Computed work function and density of states near the Fermi level for a set of films with (110) faces

This table shows the work function and density of states near the Fermi level of 15 films with (110) faces. None of the values is measured: all were calculated in SIESTA with PBE.

| crystal | crystal structure | film | work function (eV) | DOS within 0.2 eV of the Fermi level (states/eV per atom) |
|---|---|---|---|---|
| LaMg(110) | CsCl type | 8.4 Å | 2.542 | 1.06 |
| Ti2AlGa(110) | – | 8 Å, Ga at the surface | 3.611 | 0.99 |
| ZrTiC2(110) | P4/mmm | 6.8 Å | 3.741 | 0.26 |
| HfZnPd(110) | – | 10 Å, Zn at the surface | 3.760 | 0.37 |
| In2Ni3Bi2(110) | C2/m | 7.9 Å | 3.909 | 0.65 |
| Mn2Fe3Ni5(110) | – | 9 Å, Mn at the surface | 3.915 | 0.85 |
| Co(110) | fcc | 6.2 Å | 4.007 | 1.21 |
| MgRh(110) | CsCl type | 6.6 Å | 4.022 | 0.95 |
| Mo(110) | bcc | 8.9 Å | 4.180 | 0.97 |
| TaNb3(110) | Fm-3m | 9.4 Å | 4.184 | 1.37 |
| Ti3CoNi2Ge6(110) | – | 10 Å, Co at the surface | 4.314 | 0.75 |
| Ni2Si(110) | antifluorite | 5.6 Å | 4.513 | 0.39 |
| FeCo(110) | CsCl type | 8.0 Å | 4.593 | 0.66 |
| AlCo(110) | CsCl type | 8.1 Å | 4.674 | 0.75 |
| IrRu(110) | P4/mmm | 11.4 Å | 4.863 | 1.26 |

Of all the crystals listed, IrRu(110) has the largest work function, at 4.863 eV. The smallest work function belongs to LaMg(110), at 2.542 eV. If we compare the work function with the density of states near the Fermi level, no clear pattern appears in this set of crystals.